Unnamed-code calculations with r2SCAN give the ionisation energy, surface energy, mean nearest-neighbour distance and minimum direct gap of the 12 films with (11-20) faces that contain selenium listed here.

```
crystal,crystal structure,film,ionisation energy (eV),surface energy (J/m²),mean nearest-neighbour distance (Å),minimum direct gap (eV)
MgSe(11-20),wurtzite,8.4 Å,6.6,0.503,2.514,3.542
MgZnSeS(11-20),P3m1,6.0 Å,6.3,0.456,2.356,3.266
Zn2BeSe2S(11-20),P3m1,5.7 Å,6.2,0.386,2.240,2.765
Be3CdSeS3(11-20),R3m,7.2 Å,5.9,0.221,2.137,2.702
MgCdSe2(11-20),R3m,8.6 Å,6.3,0.441,2.547,2.482
ZnCdSe2(11-20),P3m1,6.2 Å,6.1,0.339,2.458,2.362
Zn2Cd2SeS3(11-20),R3m,10.0 Å,6.1,0.422,2.389,2.129
ZnHgTeSe(11-20),P3m1,6.4 Å,5.6,0.124,2.537,1.822
InHgPSe(11-20),R3m,8.4 Å,5.7,0.412,2.510,1.382
GaCdSbSe(11-20),R3m,6.5 Å,5.4,0.455,2.535,1.319
Cd2Hg2Te3Se(11-20),R3m,6.9 Å,5.4,0.228,2.726,1.261
Hg2SeS(11-20),P3m1,10.6 Å,5.7,0.186,2.555,0.811
```

The minimum direct gap is largest for MgSe(11-20), at 3.542 eV, and smallest for Hg2SeS(11-20), at 0.811 eV. Ionisation energy and minimum direct gap tend to increase together across the table. The trend does not hold for Hg2SeS(11-20) and GaCdSbSe(11-20): with a higher ionisation energy (5.7 eV against 5.4 eV), Hg2SeS(11-20) has a smaller minimum direct gap (0.811 eV against 1.319 eV). The mean minimum direct gap is 3.097 eV for the 3 crystals that contain magnesium and 1.839 eV for all others.